Computed density, formation energy and volume per atom of crystals of space group P-6m2

This table holds calculated values, not measured ones: the density, formation energy and volume per atom of 8 crystals of space group P-6m2, obtained with TPSS in VASP. The mean atomic mass is given by the formula and does not depend on the calculations.

| crystal | density (g/cm³) | mean atomic mass (u) | formation energy (eV/atom) | volume per atom (Å³) |
|---|---|---|---|---|
| SiSn | 4.41 | 73.4 | 0.15 | 27.63 |
| Al6SiGe | 3.35 | 32.8 | 0.11 | 16.26 |
| Sc2GaInSe6 | 4.76 | 74.8 | -0.98 | 26.08 |
| Sc2GaInS6 | 3.48 | 46.7 | -1.14 | 22.29 |
| Y4P2Se3 | 4.47 | 72.7 | -1.47 | 27.00 |
| Y4AsPSe3 | 4.67 | 77.6 | -1.50 | 27.61 |
| Y4As2Se3 | 4.93 | 82.5 | -1.52 | 27.79 |
| Sc2GaInO6 | 5.03 | 37.0 | -2.60 | 12.24 |

The largest volume per atom in the table belongs to Y4As2Se3, at 27.79 Å³, and the smallest to Sc2GaInO6, at 12.24 Å³. As a tendency, the mean atomic mass and the volume per atom rise together in this table. Sc2GaInSe6 and SiSn go against this: with 74.8 u against 73.4 u, Sc2GaInSe6 has the higher mean atomic mass, while its volume per atom (26.08 Å³) is smaller than that of SiSn (27.63 Å³). Of the crystals in the table, 4 contain selenium. Their mean volume per atom is 27.12 Å³, while the others average 19.61 Å³.